## Crystals that contain gold: Debye temperature, minimum optical phonon frequency and longitudinal speed of sound

Here you find calculated Debye temperature, minimum optical phonon frequency and longitudinal speed of sound for 13 crystals that contain gold. The method is SevenNet-l3i5, and the program is SevenNet. The mean atomic mass does not come from the calculations. You can get it from the formula alone.

| crystal | elastic Debye temperature (K) | mean atomic mass (u) | min. optical phonon at Γ (cm⁻¹) | longitudinal speed of sound (km/s) |
|---|---|---|---|---|
| NaSr2AuO4 (P4/mmm) | 336 | 57.4 | 57.6 | 4.50 |
| Sr2AgAuO4 (C2/m) | 271 | 68.0 | 66.4 | 4.05 |
| LaScAu2O4 (C2/m) | 235 | 80.2 | 61.0 | 4.23 |
| Ni3Au (R-3m) | 305 | 93.3 | 63.7 | 4.55 |
| Ni3AuSn2 (P6/mmm) | 251 | 101.7 | 47.8 | 4.15 |
| NiAuSn8 (C222) | 117 | 120.5 | 30.1 | 2.66 |
| CoNiAu2Sn4 (C2/m) | 191 | 123.3 | 45.4 | 3.53 |
| CoCuAu2Sn4 (P2/m) | 176 | 123.9 | 36.3 | 3.31 |
| Au2Se3 (Fdd2) | 119 | 126.2 | 38.0 | 2.12 |
| AuPd2Sn (Ama2) | 149 | 132.1 | 24.1 | 3.41 |
| CuAu2Sn3 (R-3c) | 153 | 135.6 | 43.1 | 3.10 |
| CoAu2Rh (C2/m) | 221 | 138.9 | 54.7 | 3.99 |
| CuAuSnBi (P3m1) | 145 | 147.1 | 50.6 | 3.01 |

The minimum optical phonon frequency is highest for Sr2AgAuO4 (66.4 cm⁻¹) and lowest for AuPd2Sn (24.1 cm⁻¹). Crystals with a higher Debye temperature tend to have a higher minimum optical phonon frequency as well.

Not all crystals follow it. CoCuAu2Sn4 has a higher Debye temperature than CuAuSnBi, 176 K versus 145 K. Its minimum optical phonon frequency, however, is lower: 36.3 cm⁻¹ versus 50.6 cm⁻¹. Split the table into two groups. The 3 crystals that contain oxygen have a mean minimum optical phonon frequency of 61.7 cm⁻¹. The rest have a mean of 43.4 cm⁻¹.